# The electron affinity and band gap of films with (010) faces from calculation

We start with 6 films with (010) faces. Their electron affinity and band gap were calculated with revPBE in Quantum ESPRESSO, and the table shows the results. Keep in mind that a different method, PBEsol, was used to relax the crystal structures before these calculations were done.

```
crystal,crystal structure,film,electron affinity (eV),band gap (eV)
ZnCdO2(010),Pmc2_1,18.0 Å,4.987,0.4
BiSb3Te4Se2(010),Cm,8.4 Å,3.962,0.8
GeSnS2(010),Cm,7.8 Å,3.588,0.9
Ta2O5(010),Pmmn,19.5 Å,4.420,1.0
ZrTiPb2O6(010),Amm2,16.0 Å,2.759,2.6
AlHO2(010),Pnma,7.1 Å,2.327,4.0
```

The electron affinity ranges from 2.327 eV for AlHO2(010) up to 4.987 eV for ZnCdO2(010). The electron affinity runs against the band gap here. In most pairs of crystals, the one with the larger band gap has the smaller electron affinity. Not every pair follows this pattern. Compare Ta2O5(010) and BiSb3Te4Se2(010): Ta2O5(010) has the larger band gap, 1.0 eV to 0.8 eV, and still its electron affinity, 4.420 eV, is larger than the 3.962 eV of BiSb3Te4Se2(010).